Computed formation energy, band gap and mean nearest-neighbour distance for crystals of space group Ima2

Calculated values of formation energy, band gap and mean nearest-neighbour distance for 14 crystals of space group Ima2 are collected in the table. All calculations used LDA and were run in SIESTA 5.4.2. Calculations of this kind do not show whether all of these crystals can be made, and some of them exist only on paper.

| crystal | formation energy (eV/atom) | band gap (eV) | mean nearest-neighbour distance (Å) |
|---|---|---|---|
| HfSiO4 | −3.2662 | 5.11 | 1.71 |
| Ca2In2O5 | −2.5352 | 1.11 | 2.11 |
| SiGeO4 | −2.3332 | 4.12 | 1.65 |
| Mg2SeS | −1.3907 | 2.71 | 2.47 |
| Cs2MgAsI | −1.0596 | 1.00 | 3.03 |
| CdZnS2 | −0.7734 | 1.52 | 2.36 |
| Cs2NiAsI | −0.6779 | 0.00 | 2.82 |
| Cs2CoAsI | −0.5913 | 0.00 | 2.80 |
| CdHgSeS | −0.4196 | 0.00 | 2.55 |
| Ga2PN | −0.4084 | 0.00 | 2.06 |
| PbSeS | −0.4083 | 0.00 | 2.53 |
| TiCoMo | −0.2366 | 0.00 | 2.45 |
| AlIn3SbAsP2 | −0.2193 | 0.21 | 2.50 |
| NbCoMo | −0.1244 | 0.00 | 2.49 |

Crystals with a higher formation energy tend to have a smaller band gap. Compared with Cs2NiAsI, AlIn3SbAsP2 has a higher formation energy (−0.2193 eV/atom against −0.6779 eV/atom) but a larger band gap (0.21 eV against 0.00 eV), contrary to the trend. No crystal in the table exceeds NbCoMo in formation energy, at −0.1244 eV/atom, and none falls below HfSiO4, at −3.2662 eV/atom.